## Density of states near the Fermi level and mean nearest-neighbour distance in a set of crystals that contain silicon

Using VASP 6.6.1 with rev-vdW-DF2, the density of states near the Fermi level and mean nearest-neighbour distance of 15 crystals that contain silicon were calculated, and they are listed in the following table.

```
crystal,structure,DOS within 0.2 eV of the Fermi level (states/eV per atom),mean nearest-neighbour distance (Å)
LaNi2Si2,I4/mmm,0.796,2.5061
Nb3Ru3Si2GeSn,Pm,0.560,2.4802
TaSiSnC,R3m,0.549,2.1586
ZrSi4Ge4C,R3m,0.470,2.2722
SiSe2,P6_3/mmc,0.437,2.5764
HfTiSi2Ge2,F222,0.349,2.6454
SiSn4C3,P3m1,0.318,2.1991
PtSiSnC,R3m,0.314,2.1176
Si2SnPbC2,P3m1,0.294,2.1215
HfSi4SnC4,R3m,0.277,2.0171
SiGe2C,P-6m2,0.244,2.1298
LuCu2Si2,I4/mmm,0.203,2.4674
Zr2Si3GeC4,R3m,0.192,2.0131
Si3C2,R3m,0.156,1.9261
Si2GeC,Pmm2,0.146,2.0929
```

As a tendency, the mean nearest-neighbour distance increases with the density of states near the Fermi level, so crystals with a higher density of states near the Fermi level mostly show a larger mean nearest-neighbour distance. The tendency does not hold for PtSiSnC and LuCu2Si2. Although the density of states near the Fermi level of PtSiSnC is higher (0.314 states/eV per atom against 0.203 states/eV per atom), its mean nearest-neighbour distance is smaller (2.1176 Å against 2.4674 Å). The mean nearest-neighbour distance of HfTiSi2Ge2, 2.6454 Å, is the largest value in the table, and that of Si3C2, 1.9261 Å, is the smallest.